**Summary of outward shift of the neighbours, maximum shift of a host atom and defect formation energy for point defects in crystals that contain arsenic**

Calculations with PBEsol in GPAW were carried out for 10 point defects in crystals that contain arsenic, and the resulting outward shift of the neighbours, maximum shift of a host atom and defect formation energy are collected below.

```
crystal	crystal structure	defect	mean outward shift of neighbours (Å)	max. shift of a host atom (Å)	defect formation energy (eV)
GaAl3As4	P-43m	Al vacancy, cell of 31 atoms	-0.202	0.20	4.034
NbSiAs	P4/nmm	Nb vacancy, cell of 23 atoms	-0.034	0.08	3.894
Al4As3P	Pmm2	Al vacancy (next to 4 As), −2.4% biaxial strain in the (001) plane, cell of 31 atoms	-0.312	0.38	3.685
NbMoAs2	P-3m1	As-on-Nb antisite (site 1 of 2), cell of 32 atoms	0.044	0.31	3.305
Al3GaBiAs3	R3m	Ga vacancy, cell of 31 atoms	-0.227	0.35	2.688
AlGa2InAs4	P3m1	As vacancy (next to 3 Ga and 1 In), cell of 31 atoms	-0.273	1.10	2.603
AlIn5As6	P3m1	As-on-In antisite (site 5 of 5), cell of 36 atoms	-0.017	0.03	1.613
LiAsSe2	C2/m	Se vacancy (6-fold site), cell of 31 atoms	-0.046	0.42	1.134
Ge3As4	P31c	Ge vacancy (site 2 of 2), cell of 27 atoms	-0.617	2.20	0.694
Ga5SbAs4	Cm	Sb-on-As antisite (site 2 of 4), cell of 30 atoms	0.125	0.14	0.450
```

Crystals with a larger outward shift of the neighbours tend to have a smaller maximum shift of a host atom, though not without exceptions. One departure from this is found for the As-on-Nb antisite in NbMoAs2 compared with the Nb vacancy in NbSiAs. The outward shift of the neighbours is larger for the As-on-Nb antisite in NbMoAs2 (0.044 Å against -0.034 Å), but the maximum shift of a host atom is larger (0.31 Å against 0.08 Å). For the Sb-on-As antisite in Ga5SbAs4, an outward shift of the neighbours of 0.125 Å is obtained, the largest in the table. The smallest, -0.617 Å, is obtained for the Ge vacancy in Ge3As4.